Films with (110) faces: mean nearest-neighbour distance and surface energy

The table below gives the mean nearest-neighbour distance and surface energy of 20 films with (110) faces. All values were obtained from MACE-MPA-0 calculations carried out in MACE 0.3.16.

```
crystal	crystal structure	film	mean nearest-neighbour distance (Å)	surface energy (J/m²)
ThCl4(110)	I4_1/amd	17.9 Å	2.72	0.163
Cu4SeO(110)	P-43m	6.6 Å	1.97	0.369
GaSb(110)	zinc blende	6.5 Å	2.64	0.419
Zn3SO2(110)	Cmc2_1	15.3 Å	2.04	0.495
Li3Au(110)	Fm-3m	6.6 Å	2.65	0.566
Li2PtSb(110)	F-43m	18.0 Å	2.66	0.616
Li2ZnGe(110)	F-43m	8.6 Å	2.60	0.654
MgCu(110)	P4mm	4.4 Å	2.57	0.823
TaNO(110)	C2/m	11.1 Å	1.93	0.849
LiGa2Ru(110)	Heusler	10.7 Å	2.56	0.886
CoCu2(110)	fluorite	9.8 Å	2.40	0.975
ScAg(110)	CsCl type	9.6 Å	2.89	1.051
HfSiO4(110)	I4_1/amd	4.6 Å	1.74	1.226
Al2CoAg(110)	P4/mmm	4.0 Å	2.55	1.425
MnCoNiPd(110)	Pmm2	4.2 Å	2.45	1.480
TiCo2Sn(110)	Heusler	6.4 Å	2.53	1.572
MnGaCo2(110)	Heusler	4.0 Å	2.46	1.863
NiCuRu(110)	I4mm	5.5 Å	2.49	2.046
VCoSi(110)	half-Heusler	15.3 Å	2.32	2.062
NbAlRu2(110)	P4/mmm	8.7 Å	2.64	2.116
```

The surface energy gives no useful indication of the mean nearest-neighbour distance for the crystals listed here. Of the crystals considered, ScAg(110) has the largest mean nearest-neighbour distance, at 2.89 Å, whereas HfSiO4(110), at 1.74 Å, has the smallest.